**Results for crystals that contain germanium: mean nearest-neighbour distance, formation energy and band gap**

The mean nearest-neighbour distance, formation energy and band gap of 10 crystals that contain germanium are listed below. They were computed with CP2K, using LDA.

```
crystal     structure  mean nearest-neighbour distance (Å)  formation energy (eV/atom)  band gap (eV)
Ge4TeS3          R-3m                               2.6980                       -0.24           0.00
GeSO           P4/nmm                               2.2414                       -0.56           0.00
Si2GeSn2         Imm2                               2.4737                        0.12           0.00
ZnSi2GeN4         I-4                               1.8423                       -0.75           0.00
NiGe             Pnma                               2.2861                       -0.31           0.00
Si3Ge12Sn          Pm                               2.4033                        0.03           0.18
VGeS4          I4_1md                               2.2602                       -0.60           0.00
Ge2SiN4          Imma                               1.8751                       -0.76           2.40
SiGeN2          I-42d                               1.8871                       -0.49           0.00
InGe2BiTe5      P-3m1                               2.9110                       -0.15           0.00
```

As a tendency, the mean nearest-neighbour distance is larger in crystals whose formation energy is higher. This does not hold for every pair. Si2GeSn2 and InGe2BiTe5 go against this tendency. The formation energy of Si2GeSn2 is higher, 0.12 eV/atom against -0.15 eV/atom. Yet its mean nearest-neighbour distance is smaller, 2.4737 Å against 2.9110 Å. The same holds for Si3Ge12Sn and Ge4TeS3. The formation energy of Si3Ge12Sn is 0.03 eV/atom, and that of Ge4TeS3 is -0.24 eV/atom. So Si3Ge12Sn has the higher formation energy. But the mean nearest-neighbour distance of Si3Ge12Sn is smaller, with 2.4033 Å against 2.6980 Å. The formation energy of Si2GeSn2 is 0.12 eV/atom, the highest in the table. The formation energy of Ge2SiN4 is -0.76 eV/atom, the lowest. The 3 crystals that contain nitrogen have a mean formation energy of -0.67 eV/atom. For the others, the mean is -0.24 eV/atom.